Data memo: Debye temperature and volume per atom of crystals that contain lanthanum

Calculations with PBEsol in VASP gave the Debye temperature and volume per atom shown below for 17 crystals that contain lanthanum.

| crystal | structure | elastic Debye temperature (K) | volume per atom (Å³) |
|---|---|---|---|
| LaSc3As4 | Pm-3m | 355.86 | 22.337 |
| LaPd2Pb | P4/mmm | 164.87 | 21.453 |
| LaGaO3 | Imma | 461.23 | 11.709 |
| La4P3S | Pm-3m | 332.08 | 26.105 |
| LaScAl4 | F-43m | 403.11 | 20.004 |
| LiLa | P4/mmm | 179.78 | 27.754 |
| La2O3 | R-3c | 332.12 | 17.113 |
| La2CdS4 | spinel | 222.55 | 27.956 |
| LaAsO4 | I4_1/a | 421.11 | 13.171 |
| LaNi2 | cubic Laves | 260.42 | 15.775 |
| Cs2KLa3S6 | C2/m | 242.54 | 30.659 |
| LaAl3Pd2 | P6/mmm | 374.12 | 18.208 |
| LaAl3Ag2 | P6/mmm | 364.82 | 19.372 |
| La4Sb3As | Pm-3m | 236.48 | 32.341 |
| K2LaAlTe4 | C2/m | 188.94 | 33.920 |
| La4AsN3 | Pm-3m | 357.57 | 21.025 |
| La2AsP | P4/mmm | 301.66 | 27.599 |

Crystals with a larger volume per atom mostly have a lower Debye temperature. The tendency does not hold for Cs2KLa3S6 and LaPd2Pb. Although Cs2KLa3S6 has the larger volume per atom, 30.659 Å³ against 21.453 Å³, its Debye temperature of 242.54 K is higher than the 164.87 K of LaPd2Pb. The Debye temperature is highest for LaGaO3, at 461.23 K, and lowest for LaPd2Pb, at 164.87 K.